**Crystals of space group P4/mmm: density, density of states near the Fermi level, volume per atom and formation energy**

The table lists density, density of states near the Fermi level, volume per atom and formation energy for 13 crystals of space group P4/mmm, calculated with optB88-vdW in VASP.

```
crystal  density (g/cm³)  DOS within 0.2 eV of the Fermi level (states/eV per atom)  volume per atom (Å³)  formation energy (eV/atom)
InMo3                9.7                                                        0.7                  17.2                      0.2773
GaAu5P              13.9                                                        0.3                  18.5                      0.0841
AlW                 11.3                                                        0.6                  15.5                      0.0800
Ta3In               14.4                                                        0.6                  19.0                      0.0692
Cu5Ag                9.1                                                        0.3                  12.9                      0.0491
AgPt5               18.7                                                        1.5                  16.0                      0.0060
Al5Ag                4.0                                                        0.4                  16.8                     -0.0132
RhRe                16.7                                                        1.0                  14.4                     -0.0589
TaCo2Rh             12.9                                                        0.9                  12.9                     -0.3678
TaCo2Ir             15.5                                                        0.8                  13.1                     -0.4245
NbRh                10.3                                                        0.8                  15.8                     -0.4364
TaCrN2              10.8                                                        0.5                  10.0                     -0.8927
ZrHf3N4             12.0                                                        0.3                  11.8                     -1.9682
```

Where the formation energy is higher, the volume per atom is mostly larger as well. Compared with NbRh, Cu5Ag has the higher formation energy (0.0491 eV/atom against -0.4364 eV/atom), yet its volume per atom of 12.9 Å³ is smaller than the 15.8 Å³ of NbRh. InMo3 has the highest formation energy (0.2773 eV/atom), ZrHf3N4 the lowest formation energy (-1.9682 eV/atom).